# Computed maximum atomic spin moment, mean nearest-neighbour distance and formation energy across crystals that contain aluminium

Using VASP and PBE, we calculated the maximum atomic spin moment, mean nearest-neighbour distance and formation energy of 7 crystals that contain aluminium, and the table that follows lists them for each crystal.

\begin{tabular}{lrrr}
\hline
crystal & max. spin moment of an atom (μB) & mean nearest-neighbour distance (Å) & formation energy (eV/atom) \\
\hline
Mn2AlO4 (I4\_1/amd) & 3.998 & 1.8669 & -2.013 \\
YTiAl2O6 (P4/mmm) & 0.985 & 1.9862 & -2.726 \\
GdAlO3 (C2/m) & 6.770 & 1.9876 & -3.063 \\
TiTa8AlC6 (P-6m2) & 0.271 & 2.2932 & -0.572 \\
CrAl3Cd2S8 (R-3m) & 2.859 & 2.4496 & -0.893 \\
Al2CoPtRu2 (P4mm) & 1.371 & 2.5504 & -0.391 \\
MnAlGa2 (Heusler) & 3.577 & 2.7770 & 0.146 \\
\hline
\end{tabular}

The mean nearest-neighbour distance is largest for MnAlGa2, at 2.7770 Å, and smallest for Mn2AlO4, at 1.8669 Å. On the whole, the mean nearest-neighbour distance rises along with the formation energy: where the formation energy is higher, the mean nearest-neighbour distance is usually larger too. Contrary to this tendency, Mn2AlO4 has a higher formation energy than GdAlO3 (-2.013 eV/atom against -3.063 eV/atom), while its mean nearest-neighbour distance is smaller (1.8669 Å against 1.9876 Å). Calculations of this kind do not show whether all of these crystals can actually be made, and some of them exist only on paper.